For 6 crystals of space group Pm that contain iodine, CP2K 2026.2 calculations at the PBE+D3(BJ) level give the lattice parameter a, density and lattice parameter b shown below.

```
crystal         a (Å)  density (g/cm³)  b (Å)
Bi4S4I3Cl       8.440              6.6  4.157
Bi4S4ICl3       8.176              6.2  4.071
BaPbIClF2       8.041              5.9  4.363
Sb4TeSeS2I4     8.730              5.6  4.148
Ba2SrPbI2Cl2F4  8.045              5.3  4.347
BaSrIClF2       7.942              4.7  4.362
```

The largest lattice parameter a belongs to Sb4TeSeS2I4 (8.730 Å), the smallest to BaSrIClF2 (7.942 Å). By and large, the crystals with the larger lattice parameter b are those with the smaller lattice parameter a. Bi4S4I3Cl and Bi4S4ICl3 break the pattern. The lattice parameter b of Bi4S4I3Cl is larger (4.157 Å against 4.071 Å), but its lattice parameter a is larger (8.440 Å against 8.176 Å).